# Maximum zone-centre phonon frequency without LO shift and minimum optical phonon frequency of crystals that contain manganese

The table holds calculated maximum zone-centre phonon frequency without LO shift and minimum optical phonon frequency. It covers 14 crystals that contain manganese. The calculations used MACE-MPA-0 in MACE. Mean atomic mass comes from the chemical formula alone, not from the calculations.

| crystal | mean atomic mass (u) | max. phonon at Γ, no LO shift (cm⁻¹) | min. optical phonon at Γ (cm⁻¹) |
|---|---|---|---|
| MnCoPt6 (R-3m) | 160.5 | 182.79 | 18.70 |
| MnAuP (P-62m) | 94.3 | 238.82 | -55.80 |
| NaLiMn2Te4 (Pm) | 81.3 | 223.83 | -27.29 |
| Mn2Ni5Pt (Cmmm) | 74.8 | 259.48 | 127.58 |
| MnCo2WP2 (Pmn2_1) | 69.8 | 412.11 | 94.95 |
| MnFeCoPd (P4mm) | 69.0 | 215.51 | 128.79 |
| SmMn2Si2 (I4/mmm) | 63.3 | 341.33 | 142.24 |
| MnRuP2 (Pmc2_1) | 54.5 | 366.70 | 117.71 |
| MnGe3S4 (Pmmm) | 50.1 | 240.31 | -92.76 |
| Nb2MnSi6 (C222) | 45.5 | 436.55 | 143.89 |
| MnCu6O8 (R-3m) | 37.6 | 509.05 | -136.37 |
| SrV4Mn3O12 (Im-3) | 32.4 | 418.29 | -269.15 |
| Mg7Mn (Fm-3m) | 28.1 | 252.65 | 104.18 |
| CaMnB4C4 (P4/m) | 18.6 | 1276.36 | -76.54 |

- CaMnB4C4 has the highest maximum zone-centre phonon frequency without LO shift in the table, 1276.36 cm⁻¹. MnCoPt6 has the lowest maximum zone-centre phonon frequency without LO shift, 182.79 cm⁻¹.
- The maximum zone-centre phonon frequency without LO shift and the mean atomic mass tend to move in opposite directions. A higher maximum zone-centre phonon frequency without LO shift usually comes with a lower mean atomic mass.
- Compare MnCo2WP2 and MnGe3S4. The maximum zone-centre phonon frequency without LO shift of MnCo2WP2 is higher: 412.11 cm⁻¹ against 240.31 cm⁻¹. But its mean atomic mass is higher: 69.8 u against 50.1 u.
- The tendency also fails for MnRuP2 compared with Mg7Mn. MnRuP2 has the higher maximum zone-centre phonon frequency without LO shift (366.70 cm⁻¹ against 252.65 cm⁻¹). Its mean atomic mass is nevertheless higher (54.5 u against 28.1 u).

The table marks imaginary frequencies with a negative sign. One such frequency is enough: the structure is not stable in this form.